Formation energy and mean nearest-neighbour distance calculated for crystals that contain lanthanum

Using VASP, the formation energy and mean nearest-neighbour distance were calculated at the r2SCAN+D3(BJ) level for 12 crystals that contain lanthanum, and the values are summarised in the following table.

| crystal | formation energy (eV/atom) | mean nearest-neighbour distance (Å) |
|---|---|---|
| La3Mg (Cu3Au type) | -0.043 | 3.597 |
| La3In (Cu3Au type) | -0.402 | 3.561 |
| La3Sn (Cu3Au type) | -0.581 | 3.538 |
| La3Al (Cu3Au type) | -0.225 | 3.497 |
| LaTe2 (Pmmn) | -1.651 | 3.282 |
| LaTe2 (P4/nmm) | -1.651 | 3.281 |
| LaTe2 (Pa-3) | -1.258 | 3.222 |
| La2Te2S (R-3m) | -1.900 | 3.096 |
| La2AsN (P4/mmm) | -1.355 | 2.895 |
| LaIO (P4/nmm) | -3.265 | 2.753 |
| La2SeCl2F2 (R-3m) | -3.398 | 2.684 |
| La2Be3P4 (P-6m2) | -0.784 | 2.290 |

Values of the formation energy range from -3.398 eV/atom for La2SeCl2F2 to -0.043 eV/atom for La3Mg. The formation energy and the mean nearest-neighbour distance broadly increase together across the table. La2Be3P4 and La2Te2S depart from this pattern: with -0.784 eV/atom against -1.900 eV/atom, La2Be3P4 has the higher formation energy, yet its mean nearest-neighbour distance of 2.290 Å is smaller than the 3.096 Å found for La2Te2S.